For 11 crystals of space group P2/m that contain cobalt, the density, volume per atom and density of states near the Fermi level come from calculations with PBE in GPAW. The table collects them.

```
crystal     density (g/cm³)  volume per atom (Å³)  DOS within 0.2 eV of the Fermi level (states/eV per atom)
Al2Co                 4.750                 13.15                                                        0.5
Al5Co2Ru3             7.155                 12.90                                                        0.7
Ti2CoMo               7.163                 14.53                                                        1.0
AlCoCu2               7.343                 12.04                                                        0.6
MnFe2CoNi2            8.082                 11.74                                                        0.7
Fe2CoNi               8.283                 11.49                                                        0.9
MnCo3                 8.321                 11.56                                                        1.2
Fe2CoCu               8.327                 11.67                                                        0.8
CoCu2Ag               9.182                 13.29                                                        0.8
CoRu                 10.816                 12.28                                                        1.5
Co4NiPtRu2           11.559                 12.42                                                        1.5
```

In general, a higher density of states near the Fermi level goes with a higher density. Ti2CoMo and Fe2CoCu go against this. Ti2CoMo has a higher density of states near the Fermi level (1.0 states/eV per atom against 0.8 states/eV per atom), yet its density is lower (7.163 g/cm³ against 8.327 g/cm³). The mean density is 6.416 g/cm³ for the 3 crystals that contain aluminium, and 8.967 g/cm³ for the others.